All values below are calculated results, not measurements: Fermi velocity and lattice parameter c of 7 crystals of space group P4/mmm, obtained with PBE+rVV10L using VASP.

```
crystal  mean Fermi velocity (×10⁵ m/s)   c (Å)
GaCuO2                              4.0  4.1528
TaCu                                4.7  3.8596
NbVC2                               4.9  4.3361
NaInO                               5.5  4.4994
TiNbC2                              6.1  4.4147
ZrNbC2                              6.6  4.5817
HfNbC2                              6.9  4.5549
```

Lattice parameter c tends to follow Fermi velocity: the entries with a higher Fermi velocity mostly show a larger lattice parameter c. TaCu goes against this: its Fermi velocity is higher than that of GaCuO2 (4.7 ×10⁵ m/s against 4.0 ×10⁵ m/s), yet its lattice parameter c is smaller (3.8596 Å against 4.1528 Å).